### Calculated defect formation energy, outward shift of the neighbours and maximum shift of a host atom for hydrogen vacancies

Below are 11 hydrogen vacancies. For each, the table gives defect formation energy, outward shift of the neighbours and maximum shift of a host atom as calculated with PET-OMat-S in UPET.

| crystal | crystal structure | defect | defect formation energy (eV) | mean outward shift of neighbours (Å) | max. shift of a host atom (Å) |
|---|---|---|---|---|---|
| KNaH2S2 | Pm | H vacancy (site 2 of 2), cell of 35 atoms | 1.2 | 0.05 | 0.80 |
| KCuH3 | I4/mcm | H vacancy (1-fold site), cell of 29 atoms | 0.2 | 0.38 | 0.51 |
| HC2N3 | Cmc2_1 | H vacancy, cell of 47 atoms | 1.8 | -0.02 | 0.24 |
| CaMg3H8 | Immm | H vacancy (next to 1 Ca, 1 H and 2 Mg), cell of 23 atoms | 1.4 | 0.01 | 0.20 |
| BaTiTe2H2 | Pmm2 | H vacancy (1-fold site), +0.75% biaxial strain in the (100) plane, cell of 23 atoms | 0.1 | 0.14 | 0.18 |
| CaMgH4 | P2_1/m | H vacancy (site 3 of 4), cell of 23 atoms | 1.4 | -0.18 | 0.18 |
| AlSnHN2 | P-6m2 | H vacancy, cell of 29 atoms | 0.4 | 0.18 | 0.18 |
| CsH | CsCl type | H vacancy, cell of 31 atoms | 0.7 | 0.11 | 0.14 |
| LiH | rock salt | H vacancy, cell of 53 atoms | 0.4 | 0.10 | 0.10 |
| TiH2 | fluorite | H vacancy, cell of 47 atoms | 0.8 | -0.04 | 0.04 |
| LaH2 | fluorite | H vacancy, cell of 47 atoms | 1.3 | 0.03 | 0.03 |

The H vacancy in HC2N3 has the highest defect formation energy in the table, 1.8 eV. The H vacancy in BaTiTe2H2 has the lowest defect formation energy, 0.1 eV. Outward shift of the neighbours and defect formation energy tend to move in opposite directions. Where the outward shift of the neighbours is larger, the defect formation energy is mostly lower. Compare the H vacancy in CaMg3H8 with the H vacancy in TiH2. The H vacancy in CaMg3H8 has the larger outward shift of the neighbours (0.01 Å against -0.04 Å), but its defect formation energy is higher (1.4 eV against 0.8 eV). Neutral defects only. Atoms added or removed come from or go to the pure elements.